Below are 9 crystals that contain praseodymium. Their maximum atomic spin moment, density of states near the Fermi level and degree of spin polarisation near the Fermi level were calculated with WC. The program was FLEUR. The atomic positions and cells had already been relaxed with PBEsol. The column with the mean atomic mass needs no calculation. The formula determines it.

| crystal | structure | max. spin moment of an atom (μB) | DOS within 0.2 eV of the Fermi level (states/eV per atom) | mean atomic mass (u) | degree of spin polarisation (%) |
|---|---|---|---|---|---|
| PrScZnAg | P4mm | 2.25 | 3.052 | 90 | 74.9 |
| Pr3InO | Pm-3m | 2.15 | 5.046 | 111 | 88.8 |
| Pr2TeO2 | P-3m1 | 1.92 | 3.435 | 88 | 100.0 |
| PrAs | rock salt | 1.91 | 6.160 | 108 | 98.3 |
| Pr2SeO2 | P-3m1 | 1.91 | 3.375 | 79 | 100.0 |
| Pr2SO2 | P-3m1 | 1.90 | 3.292 | 69 | 100.0 |
| Pr2CuO4 | I4/mmm | 1.74 | 2.755 | 58 | 97.5 |
| PrPt3 | Cu3Au type | 1.59 | 2.011 | 182 | 84.8 |
| PrO2 | fluorite | 1.15 | 2.432 | 58 | 100.0 |

- Crystals with a larger maximum atomic spin moment mostly have a higher density of states near the Fermi level as well.
- The tendency does not hold for PrScZnAg and PrAs. The maximum atomic spin moment of PrScZnAg is 2.25 μB, that of PrAs is 1.91 μB. The density of states near the Fermi level of PrScZnAg is 3.052 states/eV per atom, that of PrAs is 6.160 states/eV per atom, so it is lower for PrScZnAg.
- The maximum atomic spin moment rises steadily in the series Pr2SO2 1.90 μB, Pr2SeO2 1.91 μB, Pr2TeO2 1.92 μB. Here one element is replaced by heavier members of its group.
- The maximum atomic spin moment of PrAs is 1.91 μB, close to the 1.90 μB of Pr2SO2. Yet the density of states near the Fermi level of PrAs is 6.160 states/eV per atom, while that of Pr2SO2 is 3.292 states/eV per atom.